**Comparing crystals that contain bismuth by density and mean nearest-neighbour distance**

Using PBE+D3 in VASP, we calculated the density and mean nearest-neighbour distance of 13 crystals that contain bismuth, and the results are collected in the table below. The mean atomic mass in the table is not a calculated result, but follows directly from each formula.

| crystal | mean atomic mass (u) | density (g/cm³) | mean nearest-neighbour distance (Å) |
|---|---|---|---|
| BiHS (P4/nmm) | 80.68 | 7.95 | 2.58 |
| BaBiS2F (P4/nmm) | 85.89 | 5.72 | 2.65 |
| AgBiS2 (R-3m) | 95.24 | 7.20 | 2.78 |
| Mg3Bi2 (P-3m1) | 98.17 | 5.91 | 2.95 |
| BiSb3Te2Se4 (Pm) | 114.53 | 6.47 | 2.86 |
| AgBiSe2 (R-3m) | 118.70 | 8.04 | 2.88 |
| BiTeCl (P6_3mc) | 124.01 | 6.15 | 3.00 |
| CaAuBi (half-Heusler) | 148.68 | 9.10 | 2.98 |
| Bi2Te2Se (R-3m) | 150.43 | 7.63 | 3.07 |
| CaTlBi (half-Heusler) | 151.15 | 7.28 | 3.23 |
| AgBi (P4/mmm) | 158.43 | 10.99 | 3.18 |
| CaBi3 (Cu3Au type) | 166.75 | 9.16 | 3.50 |
| Bi2Te (P-3m1) | 181.85 | 8.81 | 3.13 |

For mean nearest-neighbour distance, CaBi3 sits at the upper end of the table with 3.50 Å and BiHS at the lower end with 2.58 Å. Where the mean nearest-neighbour distance is larger, the mean atomic mass is usually higher as well.

One pair that breaks the pattern is CaTlBi and Bi2Te. Although CaTlBi has a larger mean nearest-neighbour distance (3.23 Å, compared with 3.13 Å for Bi2Te), its mean atomic mass is lower (151.15 u, compared with 181.85 u). The mean nearest-neighbour distance of Mg3Bi2 (2.95 Å) is close to that of CaAuBi (2.98 Å), but the mean atomic mass is not: 98.17 u for Mg3Bi2, 148.68 u for CaAuBi.